The values in the table come from r2SCAN calculations in VASP and give the lattice parameter a and elastic constant C33 of 9 crystals of space group P3m1 that contain sulfur.

| crystal | a (Å) | C33 (GPa) |
|---|---|---|
| Cd3HgSeS3 | 4.2144 | 90 |
| Cd2HgTeS2 | 4.3209 | 82 |
| AgGaS2 | 3.5686 | 184 |
| Cd2TeS | 4.3980 | 80 |
| Mg4TeS3 | 4.1376 | 89 |
| Cd4SeS3 | 4.2101 | 90 |
| Cd4TeS3 | 4.2773 | 89 |
| Hg2SeS | 4.2850 | 86 |
| MgHg2Te2S | 4.4856 | 72 |

The elastic constant C33 is highest for AgGaS2, at 184 GPa, and lowest for MgHg2Te2S, at 72 GPa. The lattice parameter a and the elastic constant C33 largely run against each other: a larger lattice parameter a usually comes with a lower elastic constant C33. An exception is Cd3HgSeS3: its lattice parameter a of 4.2144 Å is larger than that of Mg4TeS3 (4.1376 Å), while its elastic constant C33 of 90 GPa is higher than that of Mg4TeS3 (89 GPa).